Calculations with PBEsol in FLEUR MaX-R8.1 provided the band gaps for the 11 crystals of space group Fm-3m in the following table. Mean atomic masses were obtained from the formulas, not from the calculations.

```
crystal    mean atomic mass (u)  band gap (eV)
Ba2ZrTiO6                  51.0            2.4
SnAsO3                     48.3            0.5
Cs2SnI6                   127.3            0.0
Cs2GePbI6                 130.7            0.7
GaFe3                      59.3            0.0
Hf3Sn                     163.5            0.0
La2ScAlO6                  44.6            3.2
Ba2TaAlO6                  57.9            3.7
TaAlGe2O6                  44.9            2.0
KW3                       147.7            0.0
K3Ba                       63.7            0.0
```

Crystals with a larger band gap mostly have a lower mean atomic mass. For Cs2GePbI6 and GaFe3, the tendency is reversed. Although Cs2GePbI6 has the larger band gap (0.7 eV against 0.0 eV), its mean atomic mass of 130.7 u is higher than that of GaFe3, 59.3 u.

Ba2TaAlO6 and TaAlGe2O6 also depart from the tendency. The band gap of Ba2TaAlO6 is larger (3.7 eV versus 2.0 eV), but its mean atomic mass of 57.9 u is higher than the 44.9 u of TaAlGe2O6. The 3 crystals that contain aluminium have a mean band gap of 3.0 eV, while the others average 0.4 eV.